This table gives the density of states near the Fermi level and net spin moment per atom of 7 crystals that contain cobalt. All values were calculated with r2SCAN using GPAW.

<table>
<tr><th>crystal</th><th>structure</th><th>DOS within 0.2 eV of the Fermi level (states/eV per atom)</th><th>net moment per atom (μB)</th></tr>
<tr><td>LaFeCo</td><td>Imma</td><td>0.81</td><td>1.021</td></tr>
<tr><td>FeCo2Pd</td><td>C2/m</td><td>0.68</td><td>1.820</td></tr>
<tr><td>Mn2CoNi</td><td>P4/mmm</td><td>0.54</td><td>2.256</td></tr>
<tr><td>AlCoCu</td><td>Pmmm</td><td>0.48</td><td>0.561</td></tr>
<tr><td>Al4CoPtRu2</td><td>Cmmm</td><td>0.35</td><td>0.059</td></tr>
<tr><td>TiCo2Sn</td><td>Heusler</td><td>0.21</td><td>0.500</td></tr>
<tr><td>CoCu2GeTe4</td><td>I-42m</td><td>0.19</td><td>0.347</td></tr>
</table>

In this set, the density of states near the Fermi level is highest for LaFeCo and lowest for CoCu2GeTe4. As a rule, though with some exceptions, I find a higher density of states near the Fermi level for crystals whose net spin moment per atom is larger. The tendency does not hold for Mn2CoNi and LaFeCo. The net spin moment per atom of Mn2CoNi is larger (2.256 μB, against 1.021 μB for LaFeCo). Its density of states near the Fermi level is lower (0.54 states/eV per atom, against 0.81 states/eV per atom).